# A table of mean nearest-neighbour distance, band gap, density and density of states near the Fermi level for crystals that contain strontium

Here we look at 10 crystals that contain strontium. For each of them the table gives the mean nearest-neighbour distance, band gap, density and density of states near the Fermi level, calculated with PBEsol in VASP. With PBEsol, calculated band gaps tend to come out smaller than the measured values. Calculations of this kind do not tell us whether all of these crystals can actually be made, and some of them exist only on paper.

| crystal | structure | mean nearest-neighbour distance (Å) | band gap (eV) | density (g/cm³) | DOS within 0.2 eV of the Fermi level (states/eV per atom) |
|---|---|---|---|---|---|
| SrMg2Al | P4/mmm | 3.136 | 0.00 | 2.56 | 0.64 |
| SrCu2Sb2 | P4/nmm | 2.756 | 0.00 | 6.97 | 0.31 |
| BaSrPCl | P4/mmm | 3.126 | 0.00 | 3.96 | 0.14 |
| Sr2AlPd2 | Fdd2 | 2.772 | 0.00 | 5.76 | 0.54 |
| SrZrVPbO6 | F-43m | 2.109 | 0.00 | 7.00 | 0.33 |
| Sr2HfCrO6 | P4/mmm | 2.092 | 0.00 | 6.70 | 0.38 |
| Na4SrSeC | P-6m2 | 2.795 | 0.00 | 2.64 | 0.23 |
| SrAlGa | P-6m2 | 2.833 | 0.00 | 3.92 | 0.54 |
| Sr2MnAlO6 | P4/mmm | 2.025 | 0.00 | 5.44 | 0.56 |
| Sr3Zr3In2N2 | P-4m2 | 2.523 | 0.00 | 6.03 | 0.57 |

The mean nearest-neighbour distance of SrMg2Al, 3.136 Å, is the largest in the table, while that of Sr2MnAlO6, 2.025 Å, is the smallest. The density and the mean nearest-neighbour distance tend to move in opposite directions: where the density is higher, the mean nearest-neighbour distance is mostly smaller. The tendency is not without exceptions. Compare SrCu2Sb2 with Sr2MnAlO6: the density of SrCu2Sb2, 6.97 g/cm³, is higher than the 5.44 g/cm³ of Sr2MnAlO6, and yet the mean nearest-neighbour distance of SrCu2Sb2, 2.756 Å, is larger than that of Sr2MnAlO6, 2.025 Å. A similar density does not mean a similar mean nearest-neighbour distance. SrCu2Sb2 (6.97 g/cm³) and SrZrVPbO6 (7.00 g/cm³) show this, with mean nearest-neighbour distances of 2.756 Å and 2.109 Å.